Calculated mean nearest-neighbour distance and surface energy of films that contain phosphorus

Listed below are 9 films that contain phosphorus with their mean nearest-neighbour distance and surface energy. The values were calculated in UPET 0.3.1 at the PET-OMat-S level.

| crystal | crystal structure | film | mean nearest-neighbour distance (Å) | surface energy (J/m²) |
|---|---|---|---|---|
| TaNbP2(100) | Imm2 | 9.9 Å | 2.49 | 2.6 |
| Al6SbAs4P(010) | Cm | 18.4 Å | 2.45 | 0.7 |
| AlGa3As3P(010) | Cm | 7.9 Å | 2.42 | 0.6 |
| GaInAsP(010) | Cm | 4.1 Å | 2.41 | 0.4 |
| Ga5InAs3P3(10-10) | P31m | 6.0 Å | 2.40 | 0.5 |
| GaRu2P(100) | P2_1 | 9.4 Å | 2.35 | 1.8 |
| Mn2P(10-10) | P-62m | 20.8 Å | 2.32 | 2.0 |
| ZnSiP2(11-20) | P3m1 | 7.6 Å | 2.24 | 0.5 |
| FeP2(010) | Pnnm | 8.5 Å | 2.21 | 1.7 |

No crystal in the table had a surface energy above that of TaNbP2(100), which was 2.6 J/m², or below that of GaInAsP(010), which was 0.4 J/m². Sorting the crystals by surface energy did not bring the mean nearest-neighbour distances into any clear order. A mean surface energy of 0.6 J/m² was found for the 4 crystals that contain arsenic, compared with 1.7 J/m² for the remaining ones.